Calculations with HSE06 in the unnamed code yield the lattice parameters a for 9 crystals of space group Cmmm that contain ruthenium. These values make up the table. Unlike the other columns, the mean atomic mass requires no calculation beyond the formula.

```
crystal,a (Å),mean atomic mass (u)
TaRu,6.0953,141
NbRu,6.0931,97
RuW,5.9883,142
Ta2CuRu,5.5925,132
Al7Ru,5.4926,36
CuRuMo2,5.3367,89
V5Ru,4.2844,59
Al6CoRh2Ru3,4.1821,61
Al6Co2RhRu3,4.1562,57
```

The lattice parameter a and the mean atomic mass mostly rise together in this table. The tendency does not hold for Al7Ru and Al6CoRh2Ru3. Although the lattice parameter a is larger for Al7Ru, at 5.4926 Å compared with 4.1821 Å, its mean atomic mass of 36 u is lower than the 61 u of Al6CoRh2Ru3.